## A table of formation energy, shear modulus, elastic constant C13 and Poisson's ratio for crystals of space group P3m1

Calculations with PET-OMat-S in UPET provide the formation energy, shear modulus, elastic constant C13 and Poisson's ratio of the 8 crystals of space group P3m1 gathered in the table below.

| crystal | formation energy (eV/atom) | shear modulus (GPa) | C13 (GPa) | Poisson's ratio |
|---|---|---|---|---|
| Zr2NbCN2 | −1.346 | 139.0 | 171.0 | 0.261 |
| ZnCd7Se8 | −0.624 | 15.8 | 31.2 | 0.344 |
| TiAlIr | −0.433 | 65.3 | 93.6 | 0.301 |
| Al3SbAs2 | −0.336 | 34.0 | 30.5 | 0.258 |
| Ga2InAsN2 | −0.092 | 39.8 | 54.1 | 0.315 |
| In2NiAgAu | −0.068 | 19.1 | 58.2 | 0.396 |
| AlIn5As3N3 | 0.037 | 27.6 | 47.5 | 0.329 |
| GaB2Sb2As | 0.335 | 34.7 | 64.4 | 0.298 |

The highest shear modulus in the table belongs to Zr2NbCN2 and the lowest to ZnCd7Se8, the two values being 139.0 GPa and 15.8 GPa. Comparing the elastic constant C13 with the shear modulus, one finds that the two mostly rise together, a higher elastic constant C13 going with a higher shear modulus in most of the table. The tendency does not hold everywhere. Compared with Al3SbAs2, In2NiAgAu has the higher elastic constant C13 (58.2 GPa against 30.5 GPa) but a shear modulus that is lower, 19.1 GPa against 34.0 GPa. The 3 crystals that contain nitrogen have a mean shear modulus of 68.8 GPa, whereas the others average 33.8 GPa.